SIESTA 5.4.2 was used with RPBE to calculate the volume per atom, bulk modulus, elastic constant C44 and minimum direct gap of the 10 crystals that contain cadmium tabulated below.

```
crystal             volume per atom (Å³)  bulk modulus (GPa)  C44 (GPa)  minimum direct gap (eV)
ZnCdSeS (R3m)                       25.6                  51      13.04                     1.28
MgCd3Se2S2 (P3m1)                   28.1                  47      13.01                     1.22
BeCdSeS (P3m1)                      22.2                  56      21.65                     1.10
Mg2Zn3Cd2Se7 (R3m)                  27.3                  49      16.04                     1.08
CdPb2S3 (P-3m1)                     26.0                  54      28.33                     1.01
CdPb2Te3 (P-3m1)                    34.7                  38      24.60                     0.96
Cd2SeS (P-4m2)                      28.5                  49      23.41                     0.91
CdPb2Se3 (P-3m1)                    29.3                  44      23.21                     0.76
CdTe (zinc blende)                  38.5                  28      15.41                     0.62
Cd2TeS (R3m)                        32.4                  36      11.94                     0.16
```

Of the crystals listed, CdTe has the lowest bulk modulus (28 GPa) and BeCdSeS the highest (56 GPa). As a rule, though not without exception, a higher bulk modulus is accompanied by a smaller volume per atom in this set. The trend does not hold for CdPb2S3 and ZnCdSeS. Although CdPb2S3 has the higher bulk modulus of the two (54 GPa versus 51 GPa), its volume per atom of 26.0 Å³ is larger than that of ZnCdSeS (25.6 Å³). The series CdPb2S3 54 GPa, CdPb2Se3 44 GPa, CdPb2Te3 38 GPa replaces one element by the next member of its group each time, and the bulk modulus decreases throughout.